### Calculated volume per atom, net spin moment per atom and band gap on the k-point mesh of crystals of space group P2/c

This report covers 8 crystals of space group P2/c. Their volume per atom, net spin moment per atom and band gap on the k-point mesh were obtained from PBE+U calculations carried out in VASP and are given in the following table. Gaps under 0.1 eV are given as zero.

| crystal | volume per atom (Å³) | net moment per atom (μB) | gap on the k-point mesh (eV) |
|---|---|---|---|
| YNb2FeO8 | 12.36 | 0.0 | 2.55 |
| K2VCrF8 | 15.23 | 0.4 | 2.28 |
| NaV2FeO7 | 13.00 | 0.0 | 2.21 |
| Rb2VFeF8 | 16.23 | 0.2 | 1.93 |
| Na4Cr2Tl2O7 | 16.87 | 0.3 | 1.59 |
| KV2NiO7 | 12.56 | 0.1 | 0.34 |
| NaV2NiO7 | 12.00 | 0.1 | 0.16 |
| MnReO4 | 11.88 | 0.0 | 0.00 |

The table shows a tendency for volume per atom and net spin moment per atom to increase together, though not without exceptions. One departure from the trend concerns NaV2FeO7 and NaV2NiO7. With a volume per atom of 13.00 Å³, NaV2FeO7 lies above NaV2NiO7 at 12.00 Å³, but its net spin moment per atom, 0.0 μB, is smaller than that of NaV2NiO7, 0.1 μB.